All entries in the table below, the distance to the site's neighbours and change in volume per atom of 11 point defects in crystals that contain iron, are results of calculations with MACE-MPA-0 performed in MACE.

<table>
<tr><th>crystal</th><th>crystal structure</th><th>defect</th><th>mean distance to neighbours (Å)</th><th>change in volume (%)</th></tr>
<tr><td>CdFeO2</td><td>R-3m</td><td>7.14% N</td><td>2.257</td><td>-0.357</td></tr>
<tr><td>InFeO3</td><td>R3c</td><td>25% Cd</td><td>2.302</td><td>3.725</td></tr>
<tr><td>NaFeO2</td><td>C2/m</td><td>Ca-doped, cell of 32 atoms</td><td>2.373</td><td>0.369</td></tr>
<tr><td>MnFe</td><td>CsCl type</td><td>6.25% Ni</td><td>2.461</td><td>-0.018</td></tr>
<tr><td>Fe3Co3Si2</td><td>R3m</td><td>25% As</td><td>2.465</td><td>1.572</td></tr>
<tr><td>Fe4AsP</td><td>P4mm</td><td>25% Zn</td><td>2.488</td><td>-0.199</td></tr>
<tr><td>FeNi3</td><td>P4/mmm</td><td>12.5% Ga, +2.4% biaxial strain in the (001) plane</td><td>2.537</td><td>0.175</td></tr>
<tr><td>GaFe3</td><td>Cu3Au type</td><td>12.5% Zn</td><td>2.582</td><td>-0.171</td></tr>
<tr><td>Fe2CoNi</td><td>Pmmm</td><td>25% Pt</td><td>2.600</td><td>3.203</td></tr>
<tr><td>FePd3</td><td>Cu3Au type</td><td>Au-doped, cell of 32 atoms</td><td>2.787</td><td>0.501</td></tr>
<tr><td>HfFe2</td><td>cubic Laves</td><td>25% Ta</td><td>2.906</td><td>-1.573</td></tr>
</table>

The distance to the site's neighbours is largest for HfFe2 with 25% Ta (2.906 Å) and smallest for CdFeO2 with 7.14% N (2.257 Å). Knowing the change in volume per atom of a crystal here tells us little about its distance to the site's neighbours, since the two do not appear to be related in any clear way.